This entry lists 16 crystals that contain fluorine together with their maximum atomic spin moment and band gap on the k-point mesh, which I obtained from r2SCAN calculations in VASP. Before these calculations I relaxed the structures with PBE+U. A gap below 0.1 eV counts as zero. Unlike the other columns, the mean atomic mass needs no calculation, since the formula fixes it. I cannot tell from these calculations whether every one of these crystals can be made. Some are known only on paper.

| crystal | structure | max. spin moment of an atom (μB) | gap on the k-point mesh (eV) | mean atomic mass (u) |
|---|---|---|---|---|
| RbMnInF6 | Imma | 4.6 | 1.8 | 41.0 |
| Rb2NiCuF6 | Fm-3m | 1.7 | 0.0 | 40.7 |
| Na2InCoF7 | Ima2 | 2.8 | 1.6 | 32.1 |
| CsMnBe3F9 | P-6c2 | 4.7 | 4.4 | 27.6 |
| KMnF3 | Imma | 4.6 | 3.5 | 30.2 |
| Rb2ZrNi3F12 | R-3m | 1.8 | 2.7 | 37.0 |
| K3MnZn2F9 | P6_3/mmc | 4.6 | 2.8 | 31.6 |
| KMnPdF5 | Imma | 4.5 | 0.8 | 36.9 |
| VAg3F8 | Cmcm | 0.9 | 0.2 | 43.9 |
| KZr2MnF11 | P-1 | 4.7 | 4.0 | 32.4 |
| Rb2FeCoF6 | Fm-3m | 4.0 | 0.2 | 40.0 |
| RbVPtF6 | Imma | 1.8 | 0.8 | 49.5 |
| CrHg2OF5 | P3_1 | 2.9 | 1.0 | 62.7 |
| FeAg2F5 | I4_1/amd | 4.1 | 1.2 | 45.8 |
| KNi4O5F | Cmmm | 1.5 | 0.0 | 33.9 |
| KMgMnF6 | Imma | 3.7 | 1.2 | 25.8 |

I get a mean maximum atomic spin moment of 4.5 μB for the 7 crystals that contain manganese and 2.4 μB for the remaining ones. As a rule, a larger maximum atomic spin moment goes with a larger band gap on the k-point mesh in this table. An exception I find is KMnPdF5, whose maximum atomic spin moment (4.5 μB) is larger than that of Rb2ZrNi3F12 (1.8 μB) while its band gap on the k-point mesh (0.8 eV) is smaller than that of Rb2ZrNi3F12 (2.7 eV).